Density, lattice parameter a and elastic constant C44 of crystals of the Cu3Au type that contain aluminium

The table below lists the density, lattice parameter a and elastic constant C44 of 11 crystals of the Cu3Au type that contain aluminium, calculated with PET-OMat-S in UPET 0.3.1. The mean atomic mass listed in the table follows from the formula of each crystal and does not depend on the calculations.

\begin{tabular}{lrrrr}
\hline
crystal & density (g/cm³) & a (Å) & mean atomic mass (u) & C44 (GPa) \\
\hline
AlNi3 & 7.5 & 3.5547 & 50.8 & 127 \\
AlPt3 & 16.9 & 3.9180 & 153.1 & 103 \\
ZrAl3 & 4.1 & 4.1089 & 43.0 & 74 \\
TiAl3 & 3.4 & 3.9791 & 32.2 & 73 \\
Al3Co & 4.3 & 3.7874 & 35.0 & 64 \\
LuAl3 & 5.7 & 4.2062 & 64.0 & 63 \\
ScAl3 & 3.0 & 4.1051 & 31.5 & 59 \\
YAl3 & 3.6 & 4.2643 & 42.5 & 55 \\
LiAl3 & 2.2 & 4.0210 & 22.0 & 31 \\
La3Al & 6.0 & 4.9779 & 110.9 & 25 \\
Mg3Al & 2.0 & 4.3809 & 25.0 & 23 \\
\hline
\end{tabular}

The elastic constant C44 ranges from 23 GPa for Mg3Al up to 127 GPa for AlNi3. In most cases, a crystal with a larger lattice parameter a has a lower elastic constant C44, though this should be read as a tendency rather than a strict rule.

Looking closely, LuAl3 and LiAl3 do not fit the pattern. The lattice parameter a is 4.2062 Å for LuAl3 and 4.0210 Å for LiAl3, while the elastic constant C44 is 63 GPa for LuAl3 and 31 GPa for LiAl3, so the elastic constant C44 of LuAl3 is higher. The crystals TiAl3 and LiAl3 have nearly the same lattice parameter a, 3.9791 Å and 4.0210 Å, yet their elastic constant C44 differs clearly, at 73 GPa for TiAl3 and 31 GPa for LiAl3.